## Crystals of space group I-42d that contain tellurium: lattice parameter a and density

The numbers in this table are calculated, not measured: lattice parameter a and density for 7 crystals of space group I-42d that contain tellurium, from SevenNet-0 runs in SevenNet.

```
crystal   a (Å)  density (g/cm³)
AlCuTe2  6.0857             5.13
MnCdTe2  6.4808             5.14
LiInTe2  6.5183             4.62
HgZnTe2  6.4223             6.57
LiAlTe2  6.4329             3.90
AgInTe2  6.5769             5.63
LiGaTe2  6.3805             4.47
```

Lattice parameter a and density look unrelated in this set, at least as far as we can tell from the table. The lattice parameter a runs from 6.0857 Å for AlCuTe2 up to 6.5769 Å for AgInTe2. The lattice parameter a shows no steady trend down the group: LiAlTe2 6.4329 Å, LiGaTe2 6.3805 Å, LiInTe2 6.5183 Å. A close match in lattice parameter a doesn't mean a close density. Compare HgZnTe2 (6.4223 Å, 6.57 g/cm³) with LiAlTe2 (6.4329 Å, 3.90 g/cm³).